# Density of states near the Fermi level, substitution energy and distance to the site's neighbours of point defects in crystals that contain indium

This page collects density of states near the Fermi level, substitution energy and distance to the site's neighbours for 6 point defects in crystals that contain indium. All values come from r2SCAN calculations in VASP.

| crystal | crystal structure | defect | DOS within 0.4 eV of the Fermi level (states/eV per atom) | substitution energy (eV) | mean distance to neighbours (Å) |
|---|---|---|---|---|---|
| AlIn2Sb2As | P3m1 | Zn-doped, cell of 24 atoms | 0.1 | 0.38 | 2.6251 |
| In2Pt | antifluorite | Pd-doped, cell of 24 atoms | 0.4 | 0.38 | 2.7707 |
| Ti2InN | P6_3/mmc | Sn-doped, cell of 32 atoms | 0.5 | 0.11 | 3.0152 |
| In | I4/mmm | Mg-doped, cell of 27 atoms | 0.4 | −0.16 | 3.2985 |
| In2PTe | R-3m | Se-doped, cell of 28 atoms | 0.2 | −0.89 | 2.9287 |
| AlInSbN | R3m | S-doped, cell of 28 atoms | 0.2 | −2.26 | 2.4965 |

Crystals with a higher density of states near the Fermi level mostly have a larger distance to the site's neighbours as well. One departure is seen for Pd-doped In2Pt, whose density of states near the Fermi level of 0.4 states/eV per atom is higher than the 0.2 states/eV per atom of Se-doped In2PTe, while its distance to the site's neighbours of 2.7707 Å is smaller than the 2.9287 Å of Se-doped In2PTe.

The defects are neutral, and their energies refer to atoms exchanged with the pure elements.